**On the basal-plane product of resistivity and mean free path and Young's modulus of crystals that contain nitrogen**

For 14 crystals that contain nitrogen, the basal-plane product of resistivity and mean free path and Young's modulus were calculated with PBEsol in the unnamed plane-wave code, and the results are collected in the following table.

| crystal | structure | basal-plane product of resistivity and mean free path (×10⁻¹⁶ Ω m²) | Young's modulus (GPa) |
|---|---|---|---|
| Nb2VCN2 | P-6m2 | 10.656 | 486 |
| V2WCN2 | P3m1 | 22.867 | 646 |
| TaRuN | P4/nmm | 6.659 | 434 |
| HfNb2CN2 | P-3m1 | 7.193 | 439 |
| Ti2VC2N | I4mm | 8.376 | 513 |
| ZrHfN2 | P4/mmm | 6.505 | 412 |
| Ta3VN2 | P3m1 | 10.561 | 341 |
| HfWN | P3m1 | 13.502 | 352 |
| Hf2TiC2N | P3m1 | 12.417 | 469 |
| TiTaCN | P4/mmm | 7.168 | 508 |
| Nb2VCN2 | I4/mmm | 4.628 | 404 |
| TaVN | P3m1 | 10.483 | 356 |
| Zr2NbCN2 | I4mm | 7.040 | 420 |
| ZrHfN2 | R3m | 12.517 | 219 |

Within this set of crystals, the basal-plane product of resistivity and mean free path shows no evident dependence on the Young's modulus.